### Calculated change in volume per atom and distance to the site's neighbours of point defects in crystals that contain tungsten

Here I report calculated change in volume per atom and distance to the site's neighbours for 10 point defects in crystals that contain tungsten. All values come from r2SCAN+D3(BJ) calculations carried out in VASP.

| crystal | crystal structure | defect | change in volume (%) | mean distance to neighbours (Å) |
|---|---|---|---|---|
| W4Se5S3 | Pm | 25% Ta | 1.60 | 2.51 |
| W2SeS3 | P3m1 | 25% Ta | 1.98 | 2.50 |
| W4Te3Se5 | P3m1 | 6.67% P | −0.56 | 2.39 |
| HfWTe2Se2 | P-6m2 | As-doped, cell of 24 atoms | −1.86 | 2.59 |
| WMo3Se3S5 | Pm | Cl-doped, cell of 24 atoms | 0.40 | 2.53 |
| WMo3S8 | Pmm2 | P-doped, cell of 24 atoms | −0.82 | 2.41 |
| VWSe2S2 | P3m1 | 25% P | 0.11 | 2.31 |
| W2TeSe2S | P3m1 | 12.5% P | −0.94 | 2.37 |
| WSeS | P6_3mc | N-doped, cell of 24 atoms | −1.16 | 2.01 |
| HfWS4 | P-6m2 | 6.25% P | −0.77 | 2.53 |

In these data, knowing the distance to the site's neighbours of a crystal says little about its change in volume per atom. In terms of change in volume per atom, W2SeS3 with 25% Ta (1.98 %) and As-doped HfWTe2Se2 (−1.86 %) mark the two ends of the set. I find a similar distance to the site's neighbours for W4Se5S3 with 25% Ta and HfWS4 with 6.25% P, 2.51 Å against 2.53 Å, while the change in volume per atom separates them clearly, 1.60 % against −0.77 %. I find a mean change in volume per atom of −1.12 % for the 3 crystals that contain tellurium, and of 0.19 % for all others.